Crystals with the Heusler structure and their mean nearest-neighbour distance and Fermi velocity

The table lists the mean nearest-neighbour distance and Fermi velocity of 7 crystals with the Heusler structure. All values were calculated with RPBE in SIESTA 5.4.2.

```
crystal  mean nearest-neighbour distance (Å)  mean Fermi velocity (×10⁵ m/s)
TiNi2B                                2.4204                           2.488
TiAlNi2                               2.5668                           2.965
TiNi2Pt                               2.5956                           2.597
TiAlRu2                               2.6539                           3.227
ZrTiNi2                               2.7076                           3.048
NbIrRu2                               2.7204                           2.239
TiAl2Ag                               2.8005                           2.862
```

Knowing the Fermi velocity of a crystal here says little about its mean nearest-neighbour distance. Of all crystals here, TiAl2Ag has the largest mean nearest-neighbour distance, with 2.8005 Å. At the other end is TiNi2B, with 2.4204 Å.